Below you will find 8 crystals that contain aluminium. Their minimum direct gaps were computed with rSCAN in VASP 6.6.1. Before running these calculations, we relaxed all structures with PBEsol. The mean atomic mass does not come out of the calculations but follows from the chemical formula.

| crystal | structure | mean atomic mass (u) | minimum direct gap (eV) |
|---|---|---|---|
| AlGa7Sb8 | P-4m2 | 93.07 | 0.59 |
| AlGa7As8 | P-4m2 | 69.65 | 1.10 |
| Al3SbAs2 | Imm2 | 58.76 | 1.36 |
| Al4GaAs4P | R3m | 50.83 | 1.69 |
| AlGa7P8 | P-4m2 | 47.68 | 1.83 |
| GaAlN2 | R-3m | 31.18 | 3.15 |
| Al2GaN3 | P3m1 | 27.62 | 3.46 |
| SrAl4O7 | C2/c | 25.63 | 4.47 |

If you rank the table by mean atomic mass and then by minimum direct gap, the second list is the first one turned around. In the series AlGa7P8 1.83 eV, AlGa7As8 1.10 eV, AlGa7Sb8 0.59 eV, only one element changes, moving down a group, and the minimum direct gap decreases every time. SrAl4O7 comes out on top in minimum direct gap, at 4.47 eV, while AlGa7Sb8 sits at the bottom with 0.59 eV.